**Calculated maximum shift of a host atom and defect formation energy for point defects in crystals that contain tellurium**

The table below lists the maximum shift of a host atom and defect formation energy of 12 point defects in crystals that contain tellurium, all calculated with PET-MAD-S 1.6 in UPET 0.3.1.

```
crystal      crystal structure                                                                         defect  max. shift of a host atom (Å)  defect formation energy (eV)
BiSbTe2Se                    –                      Te-on-Se antisite (next to 3 Sb), sheet, cell of 20 atoms                          0.056                           0.1
ZrSnTe                  P4/nmm                                            Sn-on-Zr antisite, cell of 24 atoms                          0.116                           2.7
Zn2TeSe                    R3m  Te-on-Se antisite, +0.5% biaxial strain in the (0001) plane, cell of 28 atoms                          0.146                           0.5
BiSb3Te2Se4                  –                              Se vacancy (site 1 of 4), sheet, cell of 19 atoms                          0.189                           1.4
Ge2TeSe                   P3m1                                     Ge vacancy (site 6 of 6), cell of 35 atoms                          0.275                           0.1
Mg5TeS4                   R-3m                                     Mg vacancy (site 3 of 3), cell of 29 atoms                          0.279                           3.5
Pd2Te3                     R-3                                               N interstitial, cell of 41 atoms                          0.282                           2.8
Cd3TeSeS                  P3m1                                             Te-on-S antisite, cell of 24 atoms                          0.312                           0.4
Pb3TeSe2                  P2/m                                                   Te vacancy, cell of 23 atoms                          0.550                           2.2
In4Te3                    R-3m                                               N interstitial, cell of 29 atoms                          0.879                           0.9
K2Ag2TeSe                 P4mm                                              Ag interstitial, cell of 25 atoms                          0.913                           1.1
Al7Te10                    R32                                     Al vacancy (site 1 of 3), cell of 33 atoms                          1.236                           0.8
```

The largest maximum shift of a host atom here belongs to the Al vacancy in Al7Te10, at 1.236 Å. The smallest maximum shift of a host atom belongs to the Te-on-Se antisite in BiSbTe2Se, at 0.056 Å. As far as this table goes, the defect formation energy doesn't follow the maximum shift of a host atom in any consistent way. The Ge vacancy in Ge2TeSe and the Mg vacancy in Mg5TeS4 have nearly the same maximum shift of a host atom (0.275 Å and 0.279 Å), but clearly different values of defect formation energy: 0.1 eV and 3.5 eV. Note on the defects: they are neutral, and the reference for added or removed atoms is the pure elements.